### Table of work function and maximum atomic spin moment for films with (001) faces that contain cobalt

Calculations with PBE in VASP supplied the work function and maximum atomic spin moment shown below for 9 films with (001) faces that contain cobalt. The calculations start from structures relaxed beforehand with PBEsol.

```
crystal         crystal structure                     film  work function (eV)  max. spin moment of an atom (μB)
CoNi2CuPt(001)                  –  12 Å, Pt at the surface               5.385                             1.664
CoNi2CuIr(001)                  –  12 Å, Ir at the surface               5.368                             1.663
Co3Rh(001)                      –  14 Å, Rh at the surface               5.042                             1.648
Co2PtSi(001)                    –   9 Å, Si at the surface               4.998                             1.186
CoCu(001)                    P2/m                   22.3 Å               4.884                             1.671
Co2PtRh(001)                    –   9 Å, Rh at the surface               4.881                             1.930
FeCo(001)                    Imma                   15.9 Å               4.876                             2.815
Co(001)                       fcc                    3.5 Å               4.599                             1.754
Co2Ni2Cu(001)                   –  12 Å, Co at the surface               4.478                             1.850
```

The maximum atomic spin moment is largest for FeCo(001) and smallest for Co2PtSi(001), the two values being 2.815 μB and 1.186 μB. On the whole, the work function is smaller where the maximum atomic spin moment is larger. One exception is CoNi2CuPt(001): its maximum atomic spin moment of 1.664 μB is larger than the 1.186 μB of Co2PtSi(001), but its work function, 5.385 eV, is larger than that of Co2PtSi(001), 4.998 eV. Co2PtRh(001) and Co(001) also depart from the tendency: Co2PtRh(001) has the larger maximum atomic spin moment (1.930 μB against 1.754 μB), yet its work function of 4.881 eV is larger than the 4.599 eV of Co(001).